### Calculated minimum direct gaps for crystals of space group I4mm that contain oxygen

This brief covers 8 crystals of space group I4mm that contain oxygen. The minimum direct gaps in the table come from my G0W0@PBE calculations in VASP. I used structures that had already been relaxed with PBE. Unlike the other columns, the mean atomic mass follows from the formula alone. These calculations do not show whether every one of these crystals can be made, and some exist only on paper.

| crystal | minimum direct gap (eV) | mean atomic mass (u) |
|---|---|---|
| ScBiTeO2 | 2.2 | 82.7 |
| ScBiSeO2 | 2.7 | 73.0 |
| BaLaGaO4 | 5.0 | 58.6 |
| BaTi2PbO6 | 3.7 | 53.6 |
| SrTi2PbO6 | 3.5 | 48.7 |
| Ti2GePbO6 | 3.7 | 47.2 |
| CaYGaO4 | 5.8 | 37.5 |
| BaCaTi2O6 | 3.8 | 36.9 |

The largest minimum direct gap in the table belongs to CaYGaO4, at 5.8 eV, and the smallest to ScBiTeO2, at 2.2 eV. As a rule, the mean atomic mass is lower where the minimum direct gap is larger, with some exceptions. BaLaGaO4 and Ti2GePbO6 do not fit the tendency. With 5.0 eV against 3.7 eV, BaLaGaO4 has the larger minimum direct gap, while its mean atomic mass of 58.6 u is higher than the 47.2 u of Ti2GePbO6.